Crystals of three elements compared by elastic constant C13, maximum zone-centre phonon frequency without LO shift and formation energy

This table holds 8 crystals of three elements. Each row gives the elastic constant C13, maximum zone-centre phonon frequency without LO shift and formation energy, calculated with PET-OMat-S in UPET.

| crystal | structure | C13 (GPa) | max. phonon at Γ, no LO shift (cm⁻¹) | formation energy (eV/atom) |
|---|---|---|---|---|
| TaNbN2 | P3m1 | 197.0 | 664.5 | −0.7505 |
| Al4CuRh5 | P4/mmm | 132.7 | 384.4 | −0.8765 |
| VPtSi | P-62m | 131.5 | 410.5 | −0.6180 |
| Zn5NiCu4 | P4/mmm | 110.6 | 234.5 | −0.1224 |
| CoNiCu | P3m1 | 98.8 | 267.3 | 0.0540 |
| GdFe2Ge2 | I4/mmm | 86.5 | 296.8 | −0.4561 |
| Ga4In3P7 | R3m | 33.4 | 361.2 | −0.3069 |
| Cs5AgSe3 | P-62m | 2.3 | 140.3 | −0.8882 |

Cs5AgSe3 shows the lowest formation energy, −0.8882 eV/atom. CoNiCu shows the highest, 0.0540 eV/atom. The maximum zone-centre phonon frequency without LO shift neither rises nor falls in any clear way with the formation energy here. Al4CuRh5 and Cs5AgSe3 match closely in formation energy, at −0.8765 eV/atom and −0.8882 eV/atom. In maximum zone-centre phonon frequency without LO shift they differ clearly, with 384.4 cm⁻¹ and 140.3 cm⁻¹.